This brief covers 9 crystals of space group P-6m2. The elastic constant C33, minimum optical phonon frequency and density in the table come from my PET-OMat-S calculations in UPET. Mean atomic masses come from the chemical formulas and are not part of the computed results.

```
crystal   mean atomic mass (u)  C33 (GPa)  min. optical phonon at Γ (cm⁻¹)  density (g/cm³)
Li6CS                     10.7         99                              120              1.4
V6AlSiC4                  34.1        370                               88              5.2
Rb3BrCl2                  67.9         30                               38              2.9
Fe2CoPd                   69.3        265                               56              9.1
K3Li3Bi2                  69.5         24                              -71              3.3
TiGa2Ag                   73.8        183                               78              7.3
NiRu11                    97.5        557                               42             11.9
Pt4SiGe                  146.8        164                             -150             15.6
NiIr5                    170.0        511                               50             20.1
```

The density and the elastic constant C33 tend to rise together in this table. Compare Pt4SiGe with V6AlSiC4: Pt4SiGe has the higher density (15.6 g/cm³ versus 5.2 g/cm³), but an elastic constant C33 (164 GPa) that is lower than that of V6AlSiC4 (370 GPa). K3Li3Bi2 compared with Li6CS is a further case. Its density is higher (3.3 g/cm³ vs. 1.4 g/cm³), and its elastic constant C33 is nevertheless lower (24 GPa vs. 99 GPa).

I list imaginary phonon frequencies as negative values. Any negative entry therefore means the structure is not stable as given.